# A table of band gaps for crystals of two elements

We calculated the band gaps of 7 crystals of two elements with G0W0@PBEsol, using VASP, and collected the results in the table. The crystal structures were relaxed beforehand with another method, PBEsol. Mean atomic masses were taken from the formulas, not from the calculations.

| crystal | mean atomic mass (u) | band gap (eV) |
|---|---|---|
| BaSe (rock salt) | 108 | 3.04 |
| ZrC (zinc blende) | 52 | 0.51 |
| MgS (zinc blende) | 28 | 5.07 |
| SiO2 (P3_121) | 20 | 8.83 |
| MnCo (CsCl type) | 57 | 0.00 |
| MgSe (zinc blende) | 52 | 4.06 |
| MgO (zinc blende) | 20 | 5.77 |

- The band gap ranges from 0.00 eV for MnCo up to 8.83 eV for SiO2.
- Compare the band gap and mean atomic mass columns: a larger band gap tends to go with a lower mean atomic mass.
- An exception is BaSe: its band gap is larger than that of ZrC (3.04 eV against 0.51 eV), yet its mean atomic mass is higher (108 u against 52 u).
- A series in which one element moves down its group shows the band gap decreasing at every step: MgO 5.77 eV, MgS 5.07 eV, MgSe 4.06 eV.